Calculated change in volume per atom, distance to the site's neighbours and gap between filled and empty levels for arsenic-doped crystals that contain antimony

The table below lists the change in volume per atom, distance to the site's neighbours and gap between filled and empty levels of 6 arsenic-doped crystals that contain antimony, all calculated with r2SCAN+rVV10 in the unnamed plane-wave code.

```
crystal,crystal structure,defect,change in volume (%),mean distance to neighbours (Å),gap between filled and empty levels (eV)
GaAlSb2,I-42d,"As-doped, cell of 32 atoms",-1.5,2.5051,0.94
GaSb,zinc blende,"As-doped, cell of 32 atoms",1.3,2.7791,0.15
InSb,zinc blende,"As-doped, cell of 32 atoms",-1.2,2.6716,0.07
SbTe,P-3m1,"As-doped, cell of 48 atoms",-0.6,3.0024,0.05
SnSb4Se7,P-3m1,"As-doped, cell of 48 atoms",-0.8,2.8990,0.00
PbSbS2Br,C2/m,"As-doped, cell of 30 atoms",0.2,2.8167,0.00
```

As a rule, though with exceptions, the distance to the site's neighbours is smaller where the gap between filled and empty levels is larger. Compare As-doped SbTe and As-doped PbSbS2Br: As-doped SbTe has a gap between filled and empty levels of 0.05 eV and As-doped PbSbS2Br one of 0.00 eV, so As-doped SbTe has the larger gap between filled and empty levels. Its distance to the site's neighbours is larger, though: 3.0024 Å for As-doped SbTe, 2.8167 Å for As-doped PbSbS2Br. As-doped SbTe has the largest distance to the site's neighbours in the table at 3.0024 Å, and As-doped GaAlSb2 the smallest at 2.5051 Å.